Calculated maximum atomic spin moment, density of states near the Fermi level and Fermi velocity of crystals that contain silicon

The table lists maximum atomic spin moment, density of states near the Fermi level and Fermi velocity for 15 crystals that contain silicon, calculated with r2SCAN in GPAW 26.7.0. The geometries are those relaxed beforehand with PBEsol. Mean atomic masses come from the chemical formulas, not from the calculations.

```
crystal,structure,max. spin moment of an atom (μB),DOS within 0.2 eV of the Fermi level (states/eV per atom),mean atomic mass (u),mean Fermi velocity (×10⁵ m/s)
FeSi,rock salt,2.1,1.018,41.97,4.585
FeSi,P6_3/mmc,2.0,0.723,41.97,3.947
VNiSi,half-Heusler,0.9,1.109,45.91,1.522
Mn3Si,Fm-3m,1.7,0.425,48.22,3.021
CoNiSi,half-Heusler,1.6,1.188,48.57,2.546
Fe3Si,Fm-3m,2.6,0.665,48.91,4.243
Fe3Si,Cu3Au type,2.5,0.596,48.91,3.907
MnNi2Si,Heusler,3.5,0.518,50.10,5.085
MnCo2Si,Heusler,3.1,0.275,50.22,5.769
NiMoSi,half-Heusler,1.3,0.444,60.91,1.840
CoMoSi,half-Heusler,0.5,0.997,60.99,1.997
CoRuSi,half-Heusler,1.3,0.666,62.70,4.723
Fe2ReSi,Heusler,1.4,0.638,81.50,3.156
Ru3Si,Fm-3m,1.6,0.921,82.82,2.805
HfCoSi,half-Heusler,0.6,0.875,88.50,2.307
```

Of all entries, CoMoSi shows the smallest maximum atomic spin moment, 0.5 μB, and MnNi2Si the largest maximum atomic spin moment, 3.5 μB. Across the table, maximum atomic spin moments and Fermi velocities mostly rise together. Compare Mn3Si with CoRuSi: the maximum atomic spin moment of Mn3Si is larger at 1.7 μB (against 1.3 μB), but its Fermi velocity of 3.021 ×10⁵ m/s is lower than the 4.723 ×10⁵ m/s of CoRuSi.